Bulk modulus, shear modulus, lattice parameter b and lattice parameter c of crystals of space group C222 that contain phosphorus

Here are 10 crystals of space group C222 that contain phosphorus. The bulk modulus, shear modulus, lattice parameter b and lattice parameter c in each row come from MACE-MPA-0 calculations run in MACE.

```
crystal,bulk modulus (GPa),shear modulus (GPa),b (Å),c (Å)
AlGa2In3As4P2,63.0,27.6,17.712,5.91
Al2B4P5N,119.5,60.0,14.950,4.59
B6SbAsP4,158.0,71.8,14.388,4.67
Al3P2N,106.1,43.2,15.211,5.19
In3As2P,58.3,23.3,18.347,6.11
Ga3In3As4P2,60.6,27.3,17.701,5.94
Al4Ga2SbAs4P,72.7,34.9,17.208,5.77
Ga4B2SbAsP4,70.8,30.3,17.096,5.14
Al3In3As4P2,69.1,28.9,17.622,5.88
Al2B4PN5,216.1,118.2,12.253,4.08
```

Crystals with a higher shear modulus mostly have a smaller lattice parameter b. AlGa2In3As4P2 and Ga3In3As4P2 go against this. AlGa2In3As4P2 has the higher shear modulus, 27.6 GPa to 27.3 GPa, while its lattice parameter b of 17.712 Å is larger than the 17.701 Å of Ga3In3As4P2.